Results for crystals of four elements: bulk modulus, volume per atom and Young's modulus

For 8 crystals of four elements, the table reports the bulk modulus, volume per atom and Young's modulus as calculated with PET-MAD-S 1.6 in UPET.

```
crystal            bulk modulus (GPa)  volume per atom (Å³)  Young's modulus (GPa)
Zn2InAgSe4 (Pm)                 51.87                25.327                  49.24
CaCdBiF (P4/nmm)                46.93                22.749                  53.14
Cu2HgSiTe4 (I-4)                53.36                28.195                  55.78
GaInBiSb (P3m1)                 40.62                33.589                  57.01
AlIn2SbAs2 (P3m1)               54.24                28.470                  65.81
Si3Ge3Sn2C2 (R3m)               86.02                19.092                 113.20
ZrSi5Ge4C2 (Pm)                 91.63                17.076                 119.03
B4Sb2AsP (P-42m)               126.13                15.178                 247.54
```

As a rule, the bulk modulus is lower where the volume per atom is larger, with some exceptions. AlIn2SbAs2 runs against this trend. Its volume per atom is larger than that of CaCdBiF (28.470 Å³ against 22.749 Å³), yet its bulk modulus is higher (54.24 GPa against 46.93 GPa). The volume per atom ranges from 15.178 Å³ for B4Sb2AsP to 33.589 Å³ for GaInBiSb.